We start from 11 crystals of space group Cm. For each of them the table gives the density, formation energy and mean nearest-neighbour distance, calculated at the PET-OMat-S+D3(BJ) level with UPET.

```
crystal      density (g/cm³)  formation energy (eV/atom)  mean nearest-neighbour distance (Å)
BiSb3Te4Se2              6.8                      -0.224                               2.9810
BiSbTe2Se                7.0                      -0.216                               2.9741
Bi4TeSe2S3               7.3                      -0.366                               2.8509
AlGa2Sb3                 5.1                      -0.076                               2.6555
GeSn2Se5S                5.6                      -0.320                               2.6095
AlGa4As5                 4.9                      -0.314                               2.4575
Al6Se5S                  3.4                      -0.690                               2.4189
WMoS4                    6.4                      -0.981                               2.4011
AlGa4P5                  3.8                      -0.439                               2.3569
Be2Br3Cl                 3.2                      -1.339                               2.1080
Al2GaIn2N5               5.6                      -0.713                               1.9465
```

The mean nearest-neighbour distance is largest for BiSb3Te4Se2, at 2.9810 Å, and smallest for Al2GaIn2N5, at 1.9465 Å. Crystals with a higher formation energy mostly have a larger mean nearest-neighbour distance as well, although this is a tendency rather than a strict rule.

AlGa2Sb3 and BiSb3Te4Se2 go against this. The formation energy is higher for AlGa2Sb3 (-0.076 eV/atom) than for BiSb3Te4Se2 (-0.224 eV/atom), whereas the mean nearest-neighbour distance of AlGa2Sb3, 2.6555 Å, is smaller than that of BiSb3Te4Se2, 2.9810 Å. Compare also AlGa4As5 with Bi4TeSe2S3. With -0.314 eV/atom against -0.366 eV/atom, AlGa4As5 has the higher formation energy, while its mean nearest-neighbour distance is smaller: 2.4575 Å for AlGa4As5 and 2.8509 Å for Bi4TeSe2S3.